Product of resistivity and mean free path, bulk modulus, electron–phonon coupling constant and shear modulus computed for crystals with the fcc structure

Listed below are the product of resistivity and mean free path, bulk modulus, electron–phonon coupling constant and shear modulus of 7 crystals with the fcc structure, as calculated using PBEsol and the ABINIT 10.8.3 code.

| crystal | resistivity × mean free path (×10⁻¹⁶ Ω m²) | bulk modulus (GPa) | electron–phonon coupling λ | shear modulus (GPa) |
|---|---|---|---|---|
| Ca | 11.901 | 18 | 0.150 | 8 |
| Au | 8.346 | 177 | 0.166 | 25 |
| Ag | 8.332 | 118 | 0.122 | 35 |
| Cu | 6.502 | 170 | 0.116 | 61 |
| Ti | 5.273 | 114 | 1.202 | 37 |
| Pd | 4.078 | 204 | 0.335 | 54 |
| Rh | 3.229 | 292 | 0.359 | 171 |

The product of resistivity and mean free path is largest for Ca (11.901 ×10⁻¹⁶ Ω m²) and smallest for Rh (3.229 ×10⁻¹⁶ Ω m²). In general, a larger product of resistivity and mean free path is accompanied by a lower shear modulus. An exception is Cu: its product of resistivity and mean free path (6.502 ×10⁻¹⁶ Ω m²) is larger than that of Ti (5.273 ×10⁻¹⁶ Ω m²), yet its shear modulus (61 GPa) is higher than that of Ti (37 GPa).